# Density of states near the Fermi level and work function of films that contain cobalt

The table lists density of states near the Fermi level and work function for 12 films that contain cobalt, calculated with PBEsol in GPAW 26.7.0. Before these calculations, each structure was relaxed with LDA.

```
crystal,crystal structure,film,DOS within 0.2 eV of the Fermi level (states/eV per atom),work function (eV)
CoAuPb4(100),I422,6.9 Å,0.59,3.65
Al8Co3(100),C2/m,12.1 Å,0.38,4.08
CoSn(10-10),P6/mmm,6.0 Å,0.98,4.17
TiFe2Co3(110),–,"12 Å, Ti at the surface",0.92,4.40
CoAgSb2(10-10),P-3m1,13.9 Å,0.62,4.56
CoNiSiSn(110),P4mm,9.1 Å,0.69,4.60
AlFe2Co3(110),–,"12 Å, Al at the surface",0.68,4.70
CoRe3(10-10),P6_3/mmc,4.6 Å,1.03,4.83
AlCo(110),CsCl type,5.9 Å,0.84,4.93
CoSi2(111),fluorite,9.2 Å,0.69,5.19
FeCoNi(100),–,"12 Å, Co at the surface",1.27,5.20
Fe2CoNi2Pt(100),–,"12 Å, Pt at the surface",1.12,5.23
```

On the whole, the density of states near the Fermi level is higher where the work function is larger. AlFe2Co3(110) is an exception: its work function is larger than that of CoSn(10-10) (4.70 eV against 4.17 eV), yet its density of states near the Fermi level is lower (0.68 states/eV per atom against 0.98 states/eV per atom).